Surface energy and net spin moment per atom of films with (001) faces that contain iron: calculated values

Below are calculated values of surface energy and net spin moment per atom for 14 films with (001) faces that contain iron. All calculations used PBE in VASP 6.6.1.

| crystal | crystal structure | film | surface energy (J/m²) | net moment per atom (μB) |
|---|---|---|---|---|
| Fe2Ni(001) | I4/mmm | 16.6 Å | 2.5 | 1.962 |
| Fe2Ni3(001) | Immm | 12.7 Å | 2.3 | 1.498 |
| FeCoNi(001) | P2/m | 12.3 Å | 2.0 | 1.665 |
| FeCo(001) | Imma | 8.1 Å | 2.2 | 2.256 |
| Fe3Ni4(001) | C2/m | 17.4 Å | 2.1 | 1.508 |
| FeCo4(001) | Immm | 12.6 Å | 2.4 | 1.866 |
| Fe3Ni2(001) | C2/m | 5.5 Å | 2.3 | 1.940 |
| Fe2TeO6(001) | P4_2/mnm | 9.0 Å | 0.8 | 0.885 |
| FeB(001) | Pnma | 4.0 Å | 2.7 | 0.998 |
| Fe(001) | bcc | 17.0 Å | 2.5 | 2.410 |
| Sr2FeO4(001) | I4/mmm | 12.4 Å | 0.5 | 0.476 |
| CeFeNiSi(001) | Cmcm | 4.0 Å | 1.5 | 0.050 |
| Fe2CuAuBi2(001) | P-4m2 | 22.7 Å | 0.4 | 0.856 |
| FeSb2(001) | Pnnm | 6.6 Å | 1.0 | 0.470 |

Fe(001) has the largest net spin moment per atom in the table, 2.410 μB, and CeFeNiSi(001) the smallest, 0.050 μB. The surface energy and the net spin moment per atom tend to rise together. Where the surface energy is higher, the net spin moment per atom is mostly larger. The tendency does not hold for FeB(001) and FeCo(001). Although FeB(001) has the higher surface energy, 2.7 J/m² against 2.2 J/m², its net spin moment per atom of 0.998 μB is smaller than the 2.256 μB of FeCo(001). Averaged over the 3 crystals that contain cobalt, the net spin moment per atom is 1.929 μB. Over the remaining crystals it is 1.187 μB.